Point defects in crystals that contain gold, calculated change in volume per atom, density of states near the Fermi level and distance to the site's neighbours

Calculated values of change in volume per atom, density of states near the Fermi level and distance to the site's neighbours for 8 point defects in crystals that contain gold follow. Method: r2SCAN+SOC. Program: unnamed code.

```
crystal   crystal structure                      defect  change in volume (%)  DOS within 0.4 eV of the Fermi level (states/eV per atom)  mean distance to neighbours (Å)
Au                      fcc  Sc-doped, cell of 27 atoms                  0.44                                                      0.334                             2.89
Nb3Au2               I4/mmm  Cu-doped, cell of 25 atoms                 −1.10                                                      0.619                             2.99
Cu3Au            Cu3Au type  In-doped, cell of 32 atoms                  0.81                                                      0.299                             2.67
Ti3Au                 Pm-3n                      25% Ni                 −2.21                                                      1.061                             2.77
CuAu                 P4/mmm                    6.25% Ag                 −0.13                                                      0.270                             2.75
Au5Sn                   R32  Rh-doped, cell of 24 atoms                 −2.13                                                      0.373                             2.88
AuSn              NiAs type  Na-doped, cell of 32 atoms                 −0.43                                                      0.320                             2.96
CaAu2Ge2             I4/mmm  Sb-doped, cell of 25 atoms                  2.46                                                      0.285                             2.83
```

The density of states near the Fermi level is highest for Ti3Au with 25% Ni and lowest for CuAu with 6.25% Ag, at 1.061 states/eV per atom and 0.270 states/eV per atom. As a rule, the change in volume per atom is smaller where the density of states near the Fermi level is higher. In-doped Cu3Au and CuAu with 6.25% Ag run against the tendency. In-doped Cu3Au has the higher density of states near the Fermi level, 0.299 states/eV per atom against 0.270 states/eV per atom, yet the larger change in volume per atom, 0.81 % against −0.13 %.